The following 12 crystals of three elements were calculated with PBE+U in VASP 6.6.1, and the table gives their formation energy, volume per atom and net spin moment per atom outside the frozen 4f shells.

| crystal | structure | formation energy (eV/atom) | volume per atom (Å³) | net moment per atom, without frozen 4f (μB) |
|---|---|---|---|---|
| Nd3FeO6 | Cmc2_1 | -3.295 | 15.3 | 0.50 |
| PrFe2F8 | Fmm2 | -3.250 | 13.5 | 0.09 |
| HoMnO3 | P6_3cm | -3.078 | 12.8 | 0.80 |
| DyMnO3 | P6_3cm | -3.067 | 12.9 | 0.80 |
| DyFeO3 | Pnma | -2.898 | 11.5 | 0.00 |
| NdFeO3 | Pnma | -2.824 | 12.2 | 0.00 |
| DyNiO3 | Pnma | -2.522 | 10.9 | 0.20 |
| Nd8GdIr6 | R-3 | -0.630 | 25.8 | 0.48 |
| SmEuB12 | Fm-3m | -0.465 | 10.2 | 0.00 |
| Nd3Eu2Hg3 | P6_3/mcm | -0.291 | 32.2 | 2.00 |
| Gd2TmRu | Pnma | -0.252 | 27.0 | 3.67 |
| PrGd2Cu2 | R-3 | -0.095 | 25.5 | 3.20 |

A larger net spin moment per atom outside the frozen 4f shells mostly goes with a larger volume per atom in this set. The tendency does not hold for HoMnO3 compared with Nd8GdIr6. With a larger net spin moment per atom outside the frozen 4f shells (0.80 μB, against 0.48 μB for Nd8GdIr6), HoMnO3 has a smaller volume per atom, 12.8 Å³ against 25.8 Å³. The mean net spin moment per atom outside the frozen 4f shells is 2.45 μB over the 3 crystals that contain gadolinium and 0.49 μB over all other entries.